**Calculated distance to the site's neighbours and change in volume per atom of point defects in crystals that contain nitrogen**

The table below lists the distance to the site's neighbours and change in volume per atom of 10 point defects in crystals that contain nitrogen, calculated with PET-OMAD-S in UPET.

```
crystal       crystal structure                     defect  mean distance to neighbours (Å)  change in volume (%)
AlGa2InAs2N2               Pmm2                     25% Hg                           2.2881                   2.8
ZrHf3C2N2                  Pmm2                      25% O                           2.3630                   0.3
Ta3Mo3N4                   P4mm                      25% O                           2.2081                   0.2
Hf2Ti3CN4                   R3m                   16.7% Zr                           2.2423                   0.2
ZrHf2TiN4                  P2/m  W-doped, cell of 32 atoms                           2.2369                   0.2
Ga5AsP2N2                   R3m                   6.67% Mg                           1.9722                  −0.1
Ti3Al2MoN2                 P3m1  O-doped, cell of 32 atoms                           2.0846                  −0.1
MgMnN2                    I-42d                     25% Li                           2.1022                  −1.5
ScN                   rock salt                   12.5% Ti                           2.1589                  −2.9
In4SbAs2N                  Pmm2                    12.5% C                           2.1935                  −3.5
```

- The change in volume per atom and the distance to the site's neighbours tend to rise together: a larger change in volume per atom usually comes with a larger distance to the site's neighbours.
- Not every pair follows the pattern. For Ga5AsP2N2 with 6.67% Mg and In4SbAs2N with 12.5% C, the changes in volume per atom are −0.1 % and −3.5 %, so Ga5AsP2N2 with 6.67% Mg has the larger change in volume per atom, yet the distances to the site's neighbours are 1.9722 Å and 2.1935 Å, and the distance to the site's neighbours of Ga5AsP2N2 with 6.67% Mg is the smaller one.
- O-doped Ti3Al2MoN2 and ScN with 12.5% Ti form a further exception. The change in volume per atom of O-doped Ti3Al2MoN2 is larger (−0.1 % versus −2.9 %), while its distance to the site's neighbours (2.0846 Å) is smaller than that of ScN with 12.5% Ti (2.1589 Å).